**Crystals of four elements: transverse speed of sound, bulk modulus and elastic constant C33**

The following 9 crystals of four elements were calculated with GFN1-xTB in tblite 0.8.0, and the table gives their transverse speed of sound, bulk modulus and elastic constant C33.

| crystal | structure | transverse speed of sound (km/s) | bulk modulus (GPa) | C33 (GPa) |
|---|---|---|---|---|
| YAl2Ga5O12 | R3 | 2.2 | 126.8 | 197.84 |
| Si3Ge4Sn2C | R3m | 2.3 | 82.2 | 131.63 |
| Ga5SbAs3P | R3m | 2.3 | 58.5 | 112.94 |
| Ga5SbAs2P2 | R3m | 2.4 | 60.7 | 118.11 |
| Al2Ga6As7P | P3m1 | 2.5 | 55.4 | 119.06 |
| Al2Ga4As5P | P3m1 | 2.6 | 61.0 | 121.71 |
| Ga3InAsP3 | P3m1 | 2.8 | 69.2 | 147.75 |
| Al3GaInP5 | R3m | 3.3 | 70.0 | 136.13 |
| TiVCN | P4/mmm | 4.3 | 237.2 | 431.44 |

The elastic constant C33 ranges from 112.94 GPa for Ga5SbAs3P to 431.44 GPa for TiVCN. In general, the elastic constant C33 is higher where the bulk modulus is higher. The relation is a tendency, not a rule. The tendency does not hold for Si3Ge4Sn2C compared with Ga3InAsP3. With a higher bulk modulus (82.2 GPa, against 69.2 GPa for Ga3InAsP3), Si3Ge4Sn2C has a lower elastic constant C33, 131.63 GPa against 147.75 GPa.